**Crystals that contain oxygen and their calculated Young's modulus and bulk modulus**

Calculated values of the Young's modulus and bulk modulus are reported for 10 crystals that contain oxygen. SIESTA was used throughout, with WC as the method. It should be kept in mind that such calculations give no indication of whether every one of these crystals can be synthesized. Some are known only on paper.

| crystal | structure | Young's modulus (GPa) | bulk modulus (GPa) |
|---|---|---|---|
| Cu2O | Pn-3m | 6 | 131.23 |
| Mg3Sn2As2O2 | I4/mmm | 95 | 66.80 |
| ZnO | P4_2/mnm | 98 | 134.82 |
| Mg3Pb2As2O2 | I4/mmm | 105 | 66.56 |
| Ti2SnPbO6 | I4mm | 118 | 85.26 |
| HfO2 | P4_2/nmc | 178 | 207.22 |
| TaNbP2O10 | P4mm | 181 | 143.86 |
| HfWO5 | Pmma | 225 | 208.92 |
| MgZnO2 | R-3m | 239 | 167.40 |
| HfO2 | P4_2/mnm | 277 | 231.57 |

A tendency for the bulk modulus to be higher in crystals whose Young's modulus is higher can be seen in the table. A deviation is observed for Mg3Pb2As2O2 compared with Cu2O. Its Young's modulus is higher (105 GPa against 6 GPa), but its bulk modulus (66.56 GPa) is lower than that of Cu2O (131.23 GPa). Among the crystals considered, HfO2 (P4_2/mnm) has the highest bulk modulus, at 231.57 GPa, while the lowest bulk modulus, 66.56 GPa, is obtained for Mg3Pb2As2O2.